### A comparison of volume per atom and density across crystals that contain selenium

Calculations with MACE-MPA-0+D3(BJ), performed in MACE, provide the volume per atom and density of the 14 crystals that contain selenium gathered in the following table. The column for mean atomic mass is derived from the chemical formula rather than from the calculations.

```
crystal               mean atomic mass (u)  volume per atom (Å³)  density (g/cm³)
Mg2ZnCdSe2S2 (Cm)                     56.1                18.980             4.90
Pt2SnSe3S3 (Cm)                       93.6                21.407             7.26
Sn3Se2S4 (P-3m1)                      71.4                23.625             5.02
ZrHf4Se10 (C2/m)                     106.3                24.021             7.35
Na4TiZn2SnSe6S2 (Cm)                  58.0                24.136             3.99
Ga4TeSeS2 (Cm)                        68.7                24.236             4.71
Sn3Se4S2 (C2/m)                       81.8                24.424             5.56
HfSnSe4 (P3m1)                       102.2                25.513             6.65
Ga4Te2SeS (P3m1)                      80.6                26.418             5.07
Y4MgZnSe8 (F-43m)                     76.9                27.122             4.71
GaInTeSe (P-6m2)                      97.8                29.637             5.48
Bi4Sb2Se3 (P-3m1)                    146.3                29.676             8.18
CaY2Se4 (spinel)                      76.3                30.187             4.19
Cd5Hg3Te6SeS (P1)                    127.5                32.973             6.42
```

The density ranges from 3.99 g/cm³ for Na4TiZn2SnSe6S2 to 8.18 g/cm³ for Bi4Sb2Se3. A higher density generally goes along with a higher mean atomic mass in this set.

An example of an exception is provided by Mg2ZnCdSe2S2 and CaY2Se4. The density is higher for Mg2ZnCdSe2S2 (4.90 g/cm³) than for CaY2Se4 (4.19 g/cm³), but the mean atomic mass is lower for Mg2ZnCdSe2S2, at 56.1 u against 76.3 u. Density is the mean atomic mass divided by the volume per atom, so heavier atoms can be offset by a larger volume. This is what happens for CaY2Se4, whose volume per atom is 30.187 Å³, compared with 18.980 Å³ for Mg2ZnCdSe2S2, making CaY2Se4 the less dense crystal.